### Table of band gaps for crystals of three elements

This table lists the band gaps of 10 crystals of three elements, which I calculated with PBE0 in VASP 6.6.1. I took the crystal structures as relaxed with LDA and did not relax them again. The mean atomic mass follows from the chemical formula alone, so it is not a computed result.

| crystal | band gap (eV) | mean atomic mass (u) |
|---|---|---|
| Mg3ZnO4 (P4/mmm) | 5.4 | 25 |
| NaMgP (P6_3mc) | 2.3 | 26 |
| Sc3AlN4 (Cmmm) | 1.9 | 27 |
| Sc3GaN4 (Cmmm) | 2.2 | 33 |
| ZrTiO4 (Cmmm) | 4.5 | 34 |
| Sc3InN4 (Cmmm) | 2.5 | 38 |
| MnZn6O8 (Fm-3m) | 4.1 | 38 |
| TaNbO5 (Pmc2_1) | 5.0 | 51 |
| Ga3AsP2 (P3m1) | 2.7 | 58 |
| Zn2SeS (P3m1) | 3.5 | 60 |

Of all the crystals here, Mg3ZnO4 has the largest band gap (5.4 eV) and Sc3AlN4 the smallest band gap (1.9 eV). In this table I see no clear relation between the band gap and the mean atomic mass. The mean band gap comes to 4.8 eV over the 4 crystals that contain oxygen, and to 2.5 eV over all others.